**Minimum direct gap and formation energy calculated for crystals of two elements**

For 9 crystals of two elements, the minimum direct gap and formation energy were calculated with revPBE+D3 using SIESTA, and the results are collected in the table.

| crystal | minimum direct gap (eV) | formation energy (eV/atom) |
|---|---|---|
| GaSe (P-6m2) | 0.59 | −0.65 |
| GeO2 (rutile) | 0.79 | −1.47 |
| GeO2 (Pbcn) | 1.17 | −1.45 |
| GaS (P-6m2) | 1.47 | −0.80 |
| Na2O (antifluorite) | 1.95 | −1.35 |
| Na2O (Pnma) | 2.05 | −1.31 |
| BaS (rock salt) | 2.60 | −2.37 |
| BiF3 (Fm-3m) | 3.96 | −2.36 |
| BiF3 (P6_3/mmc) | 5.04 | −2.53 |

A higher formation energy tended to go with a smaller minimum direct gap in this set. The tendency did not hold for Na2O (Pnma) and GeO2 (rutile). Although the formation energy of Na2O (Pnma) was higher (−1.31 eV/atom, compared with −1.47 eV/atom), its minimum direct gap came out larger (2.05 eV, compared with 0.79 eV). BiF3 (P6_3/mmc) gave the largest minimum direct gap of all the crystals listed (5.04 eV), and GaSe gave the smallest minimum direct gap (0.59 eV).